Here we look at 11 crystals of space group Cm that contain phosphorus. Their Young's modulus and formation energy, given in the table, come from calculations with SevenNet-l3i5 carried out in SevenNet 0.13.0.

| crystal | Young's modulus (GPa) | formation energy (eV/atom) |
|---|---|---|
| Al6PN5 | 204.9 | −1.1319 |
| GaIn5Sb4AsP | 44.5 | −0.1560 |
| GaIn5Sb2As3P | 53.1 | −0.2056 |
| Al3SbAsP | 75.1 | −0.3992 |
| B6PN5 | 486.7 | −0.8392 |
| AlGa5P3N3 | 97.9 | −0.3210 |
| Ga5InSb3As2P | 60.3 | −0.2226 |
| Al7SbAs2P4 | 87.4 | −0.5114 |
| Al2In3As3P2 | 78.9 | −0.3616 |
| Ga6PN5 | 172.8 | −0.3218 |
| Ga4In4As3P5 | 87.4 | −0.3027 |

The Young's modulus is highest for B6PN5, at 486.7 GPa, and lowest for GaIn5Sb4AsP, at 44.5 GPa. If we order the crystals by Young's modulus, the formation energy mostly decreases along the list, so a higher Young's modulus tends to come with a lower formation energy. AlGa5P3N3 and Al3SbAsP go against this tendency. AlGa5P3N3 has the higher Young's modulus (97.9 GPa against 75.1 GPa), yet its formation energy is higher: −0.3210 eV/atom against −0.3992 eV/atom. Among the crystals, 4 contain nitrogen. Their mean Young's modulus is 240.6 GPa, against 69.5 GPa for the others.